We compute the elastic constant C11 and Young's modulus of 21 crystals that contain tin with PBE+D3(BJ), using CP2K 2026.2, and collect the results in the table.

| crystal | structure | C11 (GPa) | Young's modulus (GPa) |
|---|---|---|---|
| SrSnO3 | cubic perovskite | 267.13 | 222 |
| ZnSnN2 | R3m | 235.55 | 153 |
| GeSn4C3 | P-43m | 145.88 | 146 |
| ZnSnO3 | R32 | 251.44 | 143 |
| SnP | rock salt | 179.64 | 113 |
| MgCuSn | half-Heusler | 117.16 | 106 |
| GeSn2C | P-4m2 | 121.34 | 101 |
| SnAs | rock salt | 164.11 | 99 |
| Sn3N4 | P6_3/m | 133.67 | 79 |
| Sn2P | I4_1/amd | 133.73 | 76 |
| MgAuSn | half-Heusler | 106.75 | 63 |
| AuSn | NiAs type | 102.84 | 61 |
| CdSnAs2 | I-42d | 71.94 | 59 |
| Sn2SeS3 | P3m1 | 119.09 | 58 |
| SnSe2 | Fd-3m | 55.77 | 55 |
| CdSnAsP | R3m | 89.74 | 54 |
| CdSnSbP | R3m | 83.99 | 47 |
| RbKSn2O3 | R-3m | 80.42 | 47 |
| CdSnBiP | R3m | 77.06 | 32 |
| RbSnIBr2 | P4/mmm | 49.75 | 23 |
| InSn | NiAs type | 48.05 | 23 |

The Young's modulus drops at every step of the series CdSnAsP 54 GPa, CdSnSbP 47 GPa, CdSnBiP 32 GPa. Crystals with a higher Young's modulus mostly have a higher elastic constant C11 as well. An exception is MgCuSn, whose Young's modulus of 106 GPa is higher than that of Sn2P (76 GPa), while its elastic constant C11, 117.16 GPa, is lower than that of Sn2P, 133.73 GPa. The calculations do not tell whether each of these crystals can actually be made. Some of them exist only on paper.